Mean nearest-neighbour distance and maximum atomic spin moment for films that contain manganese

This table holds calculated mean nearest-neighbour distance and maximum atomic spin moment for 15 films that contain manganese. The method was PBE, and the program was VASP.

| crystal | crystal structure | film | mean nearest-neighbour distance (Å) | max. spin moment of an atom (μB) |
|---|---|---|---|---|
| MnSb(11-20) | NiAs type | 6.1 Å | 2.71 | 3.587 |
| MgMn2Ir(100) | Ama2 | 6.7 Å | 2.67 | 3.753 |
| MnGa(110) | P4/mmm | 3.8 Å | 2.65 | 3.472 |
| MnPtSb(110) | half-Heusler | 11.0 Å | 2.64 | 3.970 |
| Na2MnCl4(010) | Pbam | 6.0 Å | 2.56 | 4.463 |
| LaMn2Ge2(101) | I4/mmm | 7.6 Å | 2.55 | 3.084 |
| Mn2TeS(11-20) | R3m | 4.2 Å | 2.44 | 4.355 |
| BaMn2P2(101) | I4/mmm | 3.6 Å | 2.43 | 2.888 |
| MnFe4(111) | – | 8 Å, Mn at the surface | 2.43 | 3.901 |
| MnFeNi2(110) | Pmmm | 8.3 Å | 2.42 | 3.738 |
| MgMnS2(010) | Cm | 5.5 Å | 2.39 | 4.335 |
| Sr2MnO4(001) | I4/mmm | 18.8 Å | 2.11 | 2.635 |
| MnNiO2(110) | P4/mmm | 6.5 Å | 2.10 | 4.256 |
| MnZn3O4(10-10) | – | 11 Å, Mn at the surface | 1.96 | 4.265 |
| VMnO4(001) | P2_1/c | 4.9 Å | 1.77 | 3.510 |

- Of all entries, MnSb(11-20) shows the largest mean nearest-neighbour distance, 2.71 Å. At the other end is VMnO4(001), with 1.77 Å.
- Plotted against the maximum atomic spin moment, the mean nearest-neighbour distance shows no clear pattern.
- The maximum atomic spin moment hardly separates MnGa(110) (3.472 μB) from VMnO4(001) (3.510 μB). The mean nearest-neighbour distance does, at 2.65 Å and 1.77 Å.